Crystals that contain titanium: Poisson's ratio, mean nearest-neighbour distance and longitudinal speed of sound

We calculated Poisson's ratio, mean nearest-neighbour distance and longitudinal speed of sound for 14 crystals that contain titanium with PBE, running the unnamed code. The values follow.

```
crystal       structure  Poisson's ratio  mean nearest-neighbour distance (Å)  longitudinal speed of sound (km/s)
ZrTiPb2O6          I4mm             0.29                                2.033                               3.227
Ti6AgAu           Fm-3m             0.43                                2.888                               4.514
Ti2CuAg            P4mm             0.31                                2.703                               5.282
TiPd3        Cu3Au type             0.29                                2.775                               5.424
TiMo               Cmmm             0.39                                2.676                               5.576
ZrTiGe             Cmcm             0.28                                2.686                               5.696
TiRu          CsCl type             0.28                                2.669                               6.516
HfTiN2           P4/nmm             0.24                                2.119                               6.913
LiTi2BiO6        P4/mmm             0.32                                2.087                               6.930
Ti3SnO8            C222             0.37                                1.954                               7.348
Ti2Sn3O10      P4_2/mnm             0.29                                2.004                               7.357
Ti2Sn3O10          Cmmm             0.29                                2.003                               7.369
TiSi2GeN4O2          P1             0.25                                1.715                               7.458
TiWC2            P4/mmm             0.22                                2.160                               7.665
```

At the ends of the mean nearest-neighbour distance range stand TiSi2GeN4O2, with 1.715 Å, and Ti6AgAu, with 2.888 Å. Broadly, longitudinal speed of sound falls as mean nearest-neighbour distance rises.

ZrTiGe and ZrTiPb2O6 go against this tendency. The mean nearest-neighbour distance of ZrTiGe is 2.686 Å and that of ZrTiPb2O6 is 2.033 Å, but the longitudinal speed of sound of ZrTiGe, 5.696 km/s, is higher than that of ZrTiPb2O6, 3.227 km/s. For ZrTiPb2O6 and Ti2Sn3O10 (P4_2/mnm) the mean nearest-neighbour distances are nearly equal, 2.033 Å and 2.004 Å, while the longitudinal speeds of sound differ clearly, 3.227 km/s and 7.357 km/s.